I calculated the lattice parameter c and lattice parameter b of 7 crystals of space group P2 that contain nitrogen with PBEsol, using VASP, and collected the results in the following table.

```
crystal	c (Å)	b (Å)
Sc6AlInN8	5.4630	6.3090
HfTiTaNbN4	5.3724	6.1825
AlGa2InP2N2	5.0841	5.0386
Sc5AlIn2N8	5.4934	6.3050
Ta3Mo3C4N2	6.3847	5.0684
Hf2Ti2CN	5.4900	6.1045
Hf2N2O	7.9535	5.3974
```

At the top end, the lattice parameter c of Hf2N2O was 7.9535 Å. At the bottom end was AlGa2InP2N2, with a lattice parameter c of 5.0841 Å. Within this set of crystals, lattice parameter b and lattice parameter c showed no clear connection. For AlGa2InP2N2 and Ta3Mo3C4N2, the lattice parameter b was nearly equal, 5.0386 Å against 5.0684 Å, yet the lattice parameter c differed clearly, 5.0841 Å against 6.3847 Å. The 3 crystals that contain indium had a mean lattice parameter c of 5.3468 Å, while the mean for the remaining crystals was 6.3002 Å.